Calculated change in volume per atom and distance to the site's neighbours of point defects in crystals that contain oxygen

Calculations with PET-OMat-S+D3(BJ) in UPET 0.3.1 gave the change in volume per atom and distance to the site's neighbours shown here. The set covers 20 point defects in crystals that contain oxygen.

```
crystal    crystal structure                                             defect  change in volume (%)  mean distance to neighbours (Å)
LaCO                    C2/m                         Ti-doped, cell of 24 atoms                  -7.0                            2.037
NbInO4                  P2/c                         Ga-doped, cell of 24 atoms                  -3.0                            2.055
Ge2SnO6                 C2/c                         Ga-doped, cell of 36 atoms                  -1.9                            2.032
Zr3HfO8                 Pmm2                          V-doped, cell of 24 atoms                  -0.9                            1.901
BaSrTi2O6                 Cm                          K-doped, cell of 40 atoms                  -0.7                            2.857
SrTiO3                I4/mcm                         Ni-doped, cell of 40 atoms                  -0.3                            1.974
SiGeSn2O8               Cmm2                         Sb-doped, cell of 48 atoms                  -0.3                            2.006
Ba2HfTiO6              Fm-3m                         Fe-doped, cell of 40 atoms                  -0.1                            2.022
GaInO3                   R32                         Sn-doped, cell of 40 atoms                   0.0                            2.114
CdO                   Cmc2_1  12.5% In, +1% biaxial strain in the (11-20) plane                   0.1                            2.115
La2O3                  P-3m1                         Sr-doped, cell of 30 atoms                   0.3                            2.618
Al2GaInO6                 Cm                         Pb-doped, cell of 40 atoms                   0.3                            2.119
GdNbO4                  C2/c                                            12.5% N                   0.6                            1.987
Mg2ZnO3                P-6m2                         Ga-doped, cell of 36 atoms                   0.8                            1.994
Mg2SiSnO6                 R3                         Al-doped, cell of 70 atoms                   0.9                            1.932
ZrO2                    Ccce   12.5% N, −3.6% biaxial strain in the (110) plane                   1.0                            2.415
MgGeO3                    Cm                         Ga-doped, cell of 30 atoms                   1.1                            2.048
Y2Si2O7               P2_1/m                         Sb-doped, cell of 44 atoms                   1.4                            1.990
Al3GaO6                   R3                                           16.7% Si                   1.7                            1.826
MgZn4CdO6                 Cm                         Cl-doped, cell of 24 atoms                   5.8                            2.447
```

Plotted against the distance to the site's neighbours, the change in volume per atom shows no clear pattern. The distance to the site's neighbours hardly separates Ti-doped LaCO (2.037 Å) from Fe-doped Ba2HfTiO6 (2.022 Å). The change in volume per atom does, at -7.0 % and -0.1 %.